# Computed volume per atom and density for crystals that contain indium

For 9 crystals that contain indium, the volume per atom and density were calculated with PET-OMat-S using UPET, and the results are given in the following table. No calculation was needed for the mean atomic mass, which was derived from the formula of each crystal.

| crystal | structure | mean atomic mass (u) | volume per atom (Å³) | density (g/cm³) |
|---|---|---|---|---|
| GaIn5Sb6 | Pm | 114.53 | 35.448 | 5.365 |
| InFe2O4 | R-3m | 41.50 | 12.462 | 5.530 |
| InGe2SbTe5 | Cm | 113.32 | 33.251 | 5.659 |
| ScAlIn4N6 | P3m1 | 51.27 | 14.909 | 5.710 |
| In2Si2O7 | Fd-3m | 36.16 | 9.880 | 6.078 |
| La2Ga11In | Cm | 82.83 | 21.378 | 6.434 |
| YSc2In3N6 | C2 | 50.61 | 12.840 | 6.545 |
| In5Ni6Cu | Pmm2 | 82.48 | 16.799 | 8.153 |
| InCu2 | Amm2 | 80.64 | 15.627 | 8.568 |

Within this table, the density showed no consistent dependence on the volume per atom. Density follows from two quantities: the mean atomic mass and the volume per atom. Dividing the first (in u) by the second (in Å³) and multiplying by 1.6605 yielded g/cm³. Of the crystals in the table, InCu2 had the highest density, at 8.568 g/cm³, and GaIn5Sb6 the lowest, at 5.365 g/cm³.